Calculated densities of states near the Fermi level of 15 crystals that contain vanadium are given below. Method: PBEsol. Program: FLEUR. All crystal structures come from a prior relaxation with PBE. The column of mean atomic mass follows directly from each formula.

```
crystal    structure  DOS within 0.2 eV of the Fermi level (states/eV per atom)  mean atomic mass (u)
VHI         P6_3/mmc                                                       1.24                  59.6
VTl2CS         P-6m2                                                       0.59                 100.8
VSi2          P6_222                                                       0.59                  35.7
Lu2VCrO6      P4/mmm                                                       0.35                  54.9
TaVMoSi6          P2                                                       0.41                  55.2
VC         rock salt                                                       0.56                  31.5
VSi2          P6_422                                                       0.59                  35.7
V2RuRe       Heusler                                                       0.97                  97.3
VWAs2          P-3m1                                                       0.58                  96.2
Ti2Ta2VC5       R-3m                                                       0.34                  56.9
TaVB2           R-3m                                                       0.25                  63.4
NbVN2           Pmma                                                       0.34                  43.0
VMnP2          P-3m1                                                       0.74                  42.0
CsV2P2        I4/mmm                                                       0.93                  59.3
NbVC            P3m1                                                       0.58                  52.0
```

The data show no clear dependence of mean atomic mass on density of states near the Fermi level. Crystals that contain tantalum (3 of them) average 0.33 states/eV per atom in density of states near the Fermi level. The remaining crystals average 0.67 states/eV per atom.